Calculated density, density of states near the Fermi level and mean nearest-neighbour distance of crystals of space group I4/mmm

This table holds 9 crystals of space group I4/mmm. The density, density of states near the Fermi level and mean nearest-neighbour distance shown for each were calculated with HSE12 in the unnamed code.

```
crystal,density (g/cm³),DOS within 0.2 eV of the Fermi level (states/eV per atom),mean nearest-neighbour distance (Å)
AlCu7,8.01,0.2,2.57
InCuPd2,10.59,0.2,2.74
InNi2Cu,9.45,0.2,2.59
Cu8W,10.17,0.3,2.51
Ni8W,11.12,0.4,2.46
AlIr7,20.51,0.5,2.68
AlPd7,10.91,0.6,2.71
AlRu7,11.41,0.6,2.57
Ru8W,13.59,0.8,2.63
```

As a rule, where the density is higher, the density of states near the Fermi level is higher too. Among the exceptions I count AlIr7 and AlPd7. Here the crystal with the higher density, AlIr7 (20.51 g/cm³ against 10.91 g/cm³), has the lower density of states near the Fermi level (0.5 states/eV per atom against 0.6 states/eV per atom). I split the table into the 4 crystals that contain copper and the remaining ones. Their mean densities of states near the Fermi level are 0.2 states/eV per atom and 0.6 states/eV per atom.